Listed below are 15 crystals that contain phosphorus with their volume per atom, density and band gap, as computed with PBE in VASP. The column of mean atomic mass depends only on the formula of each crystal, not on the calculations.

```
crystal       structure  volume per atom (Å³)  density (g/cm³)  mean atomic mass (u)  band gap (eV)
Sb2AsPO8             C2                16.362              4.0                    40           3.32
Na4P3Br3           Imm2                39.452              1.8                    42           1.73
Al3As2P          C222_1                22.596              3.2                    44           1.49
In4AsPO10            P1                13.555              5.6                    45           1.78
Ga8P7N            Fm-3m                16.269              5.0                    49           0.00
Ga2PCl           Pmn2_1                21.144              4.0                    51           0.27
Mg2CdAsP           P3m1                21.257              4.2                    53           0.53
Al2GaIn3AsP5         Cm                23.903              4.0                    58           0.92
AlGa2InAs2P2         Pm                23.519              4.4                    62           0.58
CaPI               Fmmm                31.229              3.5                    66           0.00
Nb4AsP3              C2                16.393              6.8                    67           0.00
Ca4SbPI2           C2/m                32.758              3.6                    71           1.03
TaNbMo2P4          Pmm2                15.248              8.0                    74           0.00
La4P2O3           P-6m2                22.106              5.6                    74           0.00
AlIn3As3P            Pm                27.109              4.8                    78           0.16
```

For the 3 crystals that contain oxygen, the band gap averages 1.70 eV. The remaining crystals average 0.56 eV. A higher mean atomic mass tends to accompany a smaller band gap, though not in every case. Ca4SbPI2 departs from this tendency: its mean atomic mass is higher than that of Ga8P7N (71 u against 49 u), yet its band gap is larger (1.03 eV against 0.00 eV).

Some of the crystals considered exist only on paper, and calculations of this type do not show whether all of them can be produced.